**Computed maximum gap near the Fermi level and maximum atomic spin moment of point defects in crystals that contain tin**

This table holds the maximum gap near the Fermi level and maximum atomic spin moment that I calculated for 8 point defects in crystals that contain tin. The calculations were done with PBE in CP2K 2026.2.

```
crystal    crystal structure                            defect  max. gap near the Fermi level (eV)  max. spin moment of an atom (μB)
TiMn2SnO6                 R3        Bi-doped, cell of 40 atoms                                0.85                             4.757
SnSiO4                  P2_1      Si vacancy, cell of 23 atoms                                1.03                             1.059
Hf2SiSnO8              I-4m2      Si vacancy, cell of 47 atoms                                2.03                             0.816
Ba2SnS4               P2_1/c        As-doped, cell of 28 atoms                                0.89                             0.785
TiSnPb2O6               I4mm                           8.33% F                                1.11                             0.757
Rb2SnF6                  P-3       F vacancy, cell of 26 atoms                                2.78                             0.727
Ba2ZrSnO6             P4/mmm  F interstitial, cell of 31 atoms                                1.22                             0.571
LiSn2BiO6                 R3        Zn-doped, cell of 40 atoms                                2.41                             0.058
```

Crystals with a larger maximum gap near the Fermi level mostly have a smaller maximum atomic spin moment. An exception is the Si vacancy in Hf2SiSnO8: its maximum gap near the Fermi level (2.03 eV) is larger than that of TiSnPb2O6 with 8.33% F (1.11 eV), yet its maximum atomic spin moment (0.816 μB) is larger than that of TiSnPb2O6 with 8.33% F (0.757 μB).